Summary of Young's modulus and lattice parameter c for crystals of space group C222_1

The following table contains calculated values of the Young's modulus and lattice parameter c for 11 crystals of space group C222_1. The calculations were performed in UPET with PET-MAD-S 1.6. The values of mean atomic mass were taken from the formulas and are not outputs of the calculations.

| crystal | Young's modulus (GPa) | c (Å) | mean atomic mass (u) |
|---|---|---|---|
| AlGa2AsN2 | 191.35 | 4.89 | 45 |
| Al3AsP2 | 112.28 | 5.54 | 36 |
| Si4GeSn | 111.87 | 5.66 | 51 |
| Si2Ge3Sn | 99.82 | 5.74 | 65 |
| AlGaInAs3 | 87.92 | 5.80 | 73 |
| AlGa2Sb2As | 82.07 | 5.99 | 81 |
| AlGaInSb2P | 75.29 | 6.04 | 81 |
| In3SbP2 | 69.67 | 6.10 | 88 |
| MgZnHgTe3 | 42.72 | 6.34 | 112 |
| BaCaSi4 | 71.38 | 6.50 | 48 |
| BaSrSi4 | 77.84 | 6.62 | 56 |

As a rule, though not without exceptions, the crystals with the larger lattice parameter c are those with the lower Young's modulus. This does not hold for BaSrSi4 and In3SbP2. The lattice parameter c is 6.62 Å for BaSrSi4 and 6.10 Å for In3SbP2, whereas the Young's modulus is 77.84 GPa for BaSrSi4 and 69.67 GPa for In3SbP2, so that the Young's modulus of BaSrSi4 is higher.